Density of states near the Fermi level, Fermi velocity and mean nearest-neighbour distance in a set of crystals of space group R-3m that contain oxygen

Below are 13 crystals of space group R-3m that contain oxygen. Their density of states near the Fermi level, Fermi velocity and mean nearest-neighbour distance come from r2SCAN calculations carried out in the unnamed code.

| crystal | DOS within 0.2 eV of the Fermi level (states/eV per atom) | mean Fermi velocity (×10⁵ m/s) | mean nearest-neighbour distance (Å) |
|---|---|---|---|
| Sc2AsO | 0.4 | 4.6 | 2.43 |
| NaMoO2 | 0.3 | 6.4 | 2.17 |
| Ti2CO | 0.4 | 4.7 | 2.12 |
| MoGeO2 | 0.3 | 6.5 | 2.11 |
| VSnO2 | 0.3 | 4.7 | 2.11 |
| LiTiO2 | 0.4 | 3.6 | 2.06 |
| PdRuO2 | 0.8 | 2.9 | 2.02 |
| PdIrO2 | 0.2 | 4.2 | 2.02 |
| NiAuO2 | 0.5 | 3.1 | 1.98 |
| CuPdO2 | 0.8 | 3.0 | 1.96 |
| CuAuO2 | 0.5 | 3.5 | 1.89 |
| NiCuO2 | 0.5 | 2.6 | 1.84 |
| CoNiO2 | 0.2 | 4.1 | 1.83 |

The Fermi velocity and the mean nearest-neighbour distance tend to rise together: a higher Fermi velocity usually means a larger mean nearest-neighbour distance. For CoNiO2 and PdRuO2, the Fermi velocity is 4.1 ×10⁵ m/s and 2.9 ×10⁵ m/s, and the mean nearest-neighbour distance is 1.83 Å and 2.02 Å. Here the crystal with the higher Fermi velocity has the smaller mean nearest-neighbour distance, against the tendency. The largest mean nearest-neighbour distance belongs to Sc2AsO, at 2.43 Å. The smallest belongs to CoNiO2, at 1.83 Å.